This table gives the transverse speed of sound, shear modulus and density of 13 crystals of space group Pmmm. The values are results of calculations with PET-MAD-S 1.6 in UPET.

| crystal | transverse speed of sound (km/s) | shear modulus (GPa) | density (g/cm³) |
|---|---|---|---|
| Ti4CN3 | 5.599 | 164 | 5.2 |
| Sc3InN4 | 5.037 | 138 | 5.5 |
| ZrNb3C4 | 4.848 | 175 | 7.4 |
| Ti3TaSi4 | 3.202 | 63 | 6.1 |
| CdSiB4 | 3.044 | 46 | 5.0 |
| Ti2ZnSi | 3.033 | 49 | 5.3 |
| VPdPt | 2.566 | 90 | 13.7 |
| LiY2Zn8In | 2.352 | 35 | 6.3 |
| TaNbW2 | 2.139 | 72 | 15.8 |
| Pb4Se3S | 1.723 | 23 | 7.9 |
| CsCdIF2 | 1.655 | 14 | 5.1 |
| ZnAgPt2 | 1.644 | 41 | 15.2 |
| AlInBi2 | 1.591 | 21 | 8.3 |

On the whole, the shear modulus is higher where the transverse speed of sound is higher. This is a tendency, not a law. Compare CdSiB4 and TaNbW2. The transverse speed of sound of CdSiB4 is higher, at 3.044 km/s against 2.139 km/s. Yet its shear modulus is lower: 46 GPa against 72 GPa.

Another exception appears when Ti3TaSi4 is compared with VPdPt. Ti3TaSi4 has a higher transverse speed of sound (3.202 km/s against 2.566 km/s). Its shear modulus is still lower (63 GPa against 90 GPa). Of all entries, Ti4CN3 has the highest transverse speed of sound (5.599 km/s). At the other end stands AlInBi2, with 1.591 km/s.